### Formation energy, density of states near the Fermi level and Fermi velocity: crystals that contain silicon

We calculated the formation energy, density of states near the Fermi level and Fermi velocity of 15 crystals that contain silicon with PBE, using VASP. The table collects the results. Mean atomic mass is given for reference. It is determined by the formula, not computed.

| crystal | structure | formation energy (eV/atom) | mean atomic mass (u) | DOS within 0.2 eV of the Fermi level (states/eV per atom) | mean Fermi velocity (×10⁵ m/s) |
|---|---|---|---|---|---|
| WSiC2 | P-4m2 | 0.4305 | 58.99 | 0.696 | 3.909 |
| SiPb | I-4m2 | 0.5635 | 117.64 | 0.494 | 11.447 |
| NbVSiC | R3m | -0.4297 | 45.99 | 0.916 | 3.437 |
| HfTiSiGe | Pmmm | -0.4351 | 81.77 | 0.534 | 3.829 |
| Fe3Si | Cu3Au type | -0.2583 | 48.91 | 0.745 | 2.392 |
| Nb2SiC | R-3m | -0.4548 | 56.48 | 0.689 | 4.676 |
| RuSi | P4/nmm | -0.4734 | 64.58 | 0.498 | 3.805 |
| VCoSi2 | P4/mmm | -0.3393 | 41.51 | 0.875 | 1.963 |
| NiSi | P6_3/mmc | -0.0236 | 43.39 | 0.500 | 6.835 |
| NbSi2 | I4/mmm | -0.4559 | 49.69 | 0.314 | 6.764 |
| Zn2FeSi | Heusler | 0.3831 | 53.67 | 0.820 | 3.695 |
| TaWSi2 | R-3m | 0.2674 | 105.24 | 0.752 | 4.541 |
| TaNbSi2 | Amm2 | -0.3177 | 82.51 | 0.387 | 6.794 |
| SiGe2Pb | R3m | 0.2370 | 95.14 | 0.160 | 6.048 |
| SiC | rock salt | 0.4713 | 20.05 | 0.153 | 4.992 |

Crystals with a higher density of states near the Fermi level mostly have a lower Fermi velocity. SiPb and SiC go against this. SiPb has the higher density of states near the Fermi level, 0.494 states/eV per atom to 0.153 states/eV per atom, while its Fermi velocity of 11.447 ×10⁵ m/s is higher than the 4.992 ×10⁵ m/s of SiC. Another pair that does not fit is Nb2SiC and RuSi. With 0.689 states/eV per atom against 0.498 states/eV per atom, Nb2SiC has the higher density of states near the Fermi level. Its Fermi velocity, however, is higher: 4.676 ×10⁵ m/s for Nb2SiC against 3.805 ×10⁵ m/s for RuSi. SiPb (density of states near the Fermi level 0.494 states/eV per atom) and NiSi (density of states near the Fermi level 0.500 states/eV per atom) are nearly level in density of states near the Fermi level. In Fermi velocity they differ clearly, 11.447 ×10⁵ m/s against 6.835 ×10⁵ m/s. The density of states near the Fermi level ranges from 0.153 states/eV per atom for SiC up to 0.916 states/eV per atom for NbVSiC.